This table holds calculated volume per atom and net spin moment per atom outside the frozen 4f shells for 7 crystals that contain thulium. The method is PBE+U, and the program is VASP 6.6.1. Mean atomic mass comes straight from the formula, not from the calculations.

```
crystal	structure	volume per atom (Å³)	net moment per atom, without frozen 4f (μB)	mean atomic mass (u)
Eu2TmGa8Ir3	Immm	19.1	1.0	114.81
SrTmMnO4	Pbcn	13.0	0.6	53.64
TmV2F11	I4/mcm	13.4	0.1	34.27
Eu2TmFe6Sn5	Immm	20.2	0.1	100.11
TmFeGe2O7	C2/m	12.7	0.0	43.82
EuTmB12	P4/mmm	10.0	0.0	32.19
TmVO3	Pnma	11.4	0.0	53.57
```

- Crystals with a larger volume per atom mostly have a larger net spin moment per atom outside the frozen 4f shells too.
- Compare Eu2TmFe6Sn5 and SrTmMnO4. The volume per atom of Eu2TmFe6Sn5 is larger, 20.2 Å³ against 13.0 Å³, but its net spin moment per atom outside the frozen 4f shells is smaller: 0.1 μB against 0.6 μB.
- Mean volume per atom: 16.4 Å³ for the 3 crystals that contain europium, 12.6 Å³ for all others.
- The volume per atom ranges from 10.0 Å³ for EuTmB12 up to 20.2 Å³ for Eu2TmFe6Sn5.